## Computed electron affinity, band gap, ionisation energy and mean nearest-neighbour distance for sheets that contain antimony

Listed below are 7 sheets that contain antimony with their electron affinity, band gap, ionisation energy and mean nearest-neighbour distance, all calculated with WC using SIESTA.

| crystal | electron affinity (eV) | band gap (eV) | ionisation energy (eV) | mean nearest-neighbour distance (Å) |
|---|---|---|---|---|
| BiSbI6 | 3.7 | 2.336 | 6.07 | 3.041 |
| BiSbBr6 | 4.0 | 2.610 | 6.63 | 2.837 |
| GeBiSbTe4 | 4.1 | 0.893 | 5.04 | 2.987 |
| BSb | 4.1 | 0.420 | 4.57 | 2.158 |
| BiSbCl6 | 4.2 | 2.857 | 7.10 | 2.692 |
| GeBiSbSe4 | 4.8 | 0.728 | 5.56 | 2.792 |
| GeBiSbS4 | 5.1 | 0.766 | 5.84 | 2.653 |

In general, the band gap is larger where the ionisation energy is higher. Compared with GeBiSbTe4, GeBiSbSe4 goes against the tendency. Its ionisation energy is higher (5.56 eV against 5.04 eV), but its band gap is smaller (0.728 eV against 0.893 eV). Of all entries, BiSbCl6 has the largest band gap (2.857 eV) and BSb the smallest band gap (0.420 eV).